### Point defects in crystals that contain copper, with defect formation energy and maximum shift of a host atom

Below are 14 point defects in crystals that contain copper, each with its defect formation energy and maximum shift of a host atom as calculated with SevenNet-l3i5 in SevenNet.

| crystal | crystal structure | defect | defect formation energy (eV) | max. shift of a host atom (Å) |
|---|---|---|---|---|
| LiCuO | C2/m | Cu-on-Li antisite (5-fold site), cell of 24 atoms | 1.7 | 0.63 |
| Cu | P6_3/mmc | B interstitial, cell of 37 atoms | 1.7 | 0.17 |
| Cu4Pd | I4/m | B interstitial, cell of 31 atoms | 1.1 | 0.17 |
| CuS2 | Pa-3 | S vacancy, cell of 23 atoms | 0.7 | 0.16 |
| Al2Cu | I4/mcm | Al vacancy, cell of 23 atoms | 0.6 | 0.21 |
| Li2CuS2 | P-4m2 | S vacancy, −1.5% biaxial strain in the (001) plane, cell of 29 atoms | 0.3 | 0.61 |
| CsCu4S3 | P4/mmm | Cu vacancy, cell of 31 atoms | 0.3 | 0.22 |
| Al6Cu | C2/m | Al vacancy (next to 10 Al and 2 Cu), cell of 27 atoms | 0.3 | 0.38 |
| GaCuSeS | Cc | S-on-Se antisite, +0.75% biaxial strain in the (001) plane, cell of 32 atoms | −0.1 | 0.16 |
| YCu4Au | F-43m | Au-on-Cu antisite, cell of 24 atoms | −0.3 | 0.09 |
| AlCu | R-3m | Al-on-Cu antisite, cell of 36 atoms | −0.5 | 0.09 |
| La2CuIr4Si3 | P-4m2 | O interstitial, cell of 31 atoms | −1.7 | 0.98 |
| MgCu2 | cubic Laves | O interstitial, cell of 25 atoms | −1.8 | 0.30 |
| Al4Cu | I4/mmm | O interstitial, cell of 26 atoms | −3.2 | 0.22 |

In this table the maximum shift of a host atom and the defect formation energy show no clear relation. The defects are neutral, and their energies are for atoms exchanged with the pure elements.